Selected crystals of space group Pmmm that contain silicon and their calculated density of states near the Fermi level and mean nearest-neighbour distance

The following table presents the density of states near the Fermi level and mean nearest-neighbour distance of 12 crystals of space group Pmmm that contain silicon, as calculated with LDA using SIESTA.

```
crystal,DOS within 0.2 eV of the Fermi level (states/eV per atom),mean nearest-neighbour distance (Å)
Zn3Pt3Si2,0.281,2.61
Pd3Pt3Si2,0.307,2.68
Zr2SiGe,0.426,2.72
Ta2SiGe,0.428,2.59
HfTi3Si4,0.493,2.63
Ag3Pt3Si2,0.523,2.66
Ti3TaSi4,0.556,2.57
Ti2SiGe,0.564,2.60
Ti3NbSi4,0.568,2.57
Ti3MoSi4,0.595,2.55
Ti3VSi4,0.615,2.54
ZrTi2PdSi4,0.628,2.60
```

The mean nearest-neighbour distance and the density of states near the Fermi level vary largely in opposite directions: a larger mean nearest-neighbour distance usually coincides with a lower density of states near the Fermi level. ZrTi2PdSi4 and Ti3TaSi4 do not follow the tendency. The mean nearest-neighbour distance is 2.60 Å for ZrTi2PdSi4 and 2.57 Å for Ti3TaSi4, so larger for ZrTi2PdSi4, while the density of states near the Fermi level of ZrTi2PdSi4 (0.628 states/eV per atom) is higher than that of Ti3TaSi4 (0.556 states/eV per atom).